## Table of substitution energy, maximum gap near the Fermi level and distance to the site's neighbours for bromine-doped crystals

The table lists the substitution energy, maximum gap near the Fermi level and distance to the site's neighbours of 12 bromine-doped crystals, calculated with rVV10 in the unnamed plane-wave code.

| crystal | crystal structure | defect | substitution energy (eV) | max. gap near the Fermi level (eV) | mean distance to neighbours (Å) |
|---|---|---|---|---|---|
| Ge3SnSe3S | Pm | Br-doped, cell of 32 atoms | -0.013 | 0.8 | 2.9760 |
| BeCl2 | Ibam | Br-doped, cell of 30 atoms | 0.553 | 5.9 | 2.2033 |
| Ge4SnTe4S | R3m | Br-doped, cell of 30 atoms | -0.078 | 0.7 | 3.0369 |
| GeS2 | P4_2/nmc | Br-doped, cell of 24 atoms | 0.587 | 0.4 | 2.5871 |
| HgO | Pnma | Br-doped, cell of 32 atoms | 1.119 | 0.8 | 2.7356 |
| Pt2Sn3S10 | C2/m | Br-doped, cell of 45 atoms | 0.065 | 0.8 | 2.9013 |
| SiS2 | CdI2 type | Br-doped, cell of 54 atoms | 0.355 | 1.2 | 2.6839 |
| Sn2SeS | Pmn2_1 | Br-doped, cell of 32 atoms | 0.140 | 0.6 | 3.0796 |
| ZrI2Cl2 | P2/c | Br-doped, cell of 30 atoms | 0.430 | 2.0 | 2.7602 |
| GeAs2Te4 | R-3m | Br-doped, cell of 28 atoms | -0.672 | 0.3 | 3.1324 |
| GeSnBi4Te8 | C2/m | Br-doped, cell of 28 atoms | -0.488 | 0.5 | 3.1474 |
| As2S3 | P2_1/c | Br-doped, cell of 40 atoms | 0.441 | 1.1 | 2.8206 |

A larger distance to the site's neighbours mostly goes with a lower substitution energy in these crystals. The trend does not hold for Br-doped HgO relative to Br-doped BeCl2: distance to the site's neighbours 2.7356 Å against 2.2033 Å, substitution energy 1.119 eV against 0.553 eV. The crystal with the larger distance to the site's neighbours thus has the higher substitution energy. Within the table, the 3 crystals that contain tellurium show a mean distance to the site's neighbours of 3.1056 Å, compared with 2.7497 Å for those that do not. The defects are neutral. Their energies refer to atoms exchanged with the pure elements.